This table holds calculated density of states near the Fermi level and net spin moment per atom for 11 films that contain ruthenium. The calculations used PBEsol and were run in the unnamed plane-wave code.

| crystal | crystal structure | film | DOS within 0.2 eV of the Fermi level (states/eV per atom) | net moment per atom (μB) |
|---|---|---|---|---|
| Fe3NiRu(100) | – | 12 Å, Ru at the surface | 1.410 | 1.6 |
| Fe3Co5Ni5Ru2(010) | – | 9 Å, Ru at the surface | 1.378 | 1.3 |
| CoRu2Sn(110) | Heusler | 6.5 Å | 1.654 | 0.5 |
| AlCo3Ru2(001) | – | 12 Å, Al at the surface | 1.340 | 0.3 |
| FeCoRu(010) | – | 8 Å, Ru at the surface | 1.309 | 1.4 |
| Al9Co8Ru2Ge(101) | – | 11 Å, Ge at the surface | 0.655 | 0.1 |
| V3CoRu2(110) | – | 13 Å, Co at the surface | 1.437 | 0.2 |
| Al4Co3Ni2Ru3(100) | P2/m | 6.1 Å | 1.150 | 0.4 |
| TiRuO4(010) | Cmmm | 13.2 Å | 0.553 | 0.1 |
| Ta10CoRuMo8(110) | – | 9 Å, Ru at the surface | 0.802 | 0.0 |
| Ta2CoRu(110) | P4/mmm | 6.4 Å | 0.820 | 0.1 |

For Fe3NiRu(100) the net spin moment per atom is 1.6 μB, the largest value here. For Ta10CoRuMo8(110) it is 0.0 μB, the smallest value. The net spin moment per atom and the density of states near the Fermi level tend to increase together in this table. FeCoRu(010) and V3CoRu2(110) go against this tendency. FeCoRu(010) has the larger net spin moment per atom of the two (1.4 μB against 0.2 μB). Yet its density of states near the Fermi level is lower: 1.309 states/eV per atom against 1.437 states/eV per atom. Splitting the table, the 3 crystals that contain iron average 1.4 μB in net spin moment per atom. The others average 0.2 μB.